Calculated defect formation energy and gap between filled and empty levels of point defects in crystals that contain molybdenum

Calculations with r2SCAN in GPAW give the defect formation energy and gap between filled and empty levels of the 10 point defects in crystals that contain molybdenum listed below.

| crystal | crystal structure | defect | defect formation energy (eV) | gap between filled and empty levels (eV) |
|---|---|---|---|---|
| Mo5Te2Se8 | – | Te-on-Se antisite (site 4 of 8), sheet, cell of 30 atoms | 0.7 | 1.43 |
| MoSi2 | P6_222 | Si vacancy, cell of 26 atoms | 1.1 | 0.00 |
| K2MoO4 | spinel | O interstitial, cell of 29 atoms | 1.2 | 3.46 |
| W2MoSi6 | C222 | H interstitial, cell of 37 atoms | 2.4 | 0.00 |
| WMo2Si6 | C222 | W vacancy, cell of 35 atoms | 2.7 | 0.00 |
| WMoO6 | P4mm | O vacancy (next to 1 Mo), cell of 31 atoms | 3.2 | 0.00 |
| MoPO5 | P4/n | O vacancy (1-fold site), cell of 27 atoms | 4.2 | 0.77 |
| Na2MoO4 | spinel | Na vacancy, cell of 27 atoms | 5.5 | 0.00 |
| W2MoS6 | – | S-on-Mo antisite, sheet, cell of 36 atoms | 6.5 | 0.62 |
| MoS2 | – | Mo-on-S antisite, sheet, cell of 36 atoms | 8.1 | 0.51 |

In this table, the defect formation energy and the gap between filled and empty levels show no clear relation. For the gap between filled and empty levels, the mean is 0.00 eV over the 3 crystals that contain silicon and 0.97 eV over all others.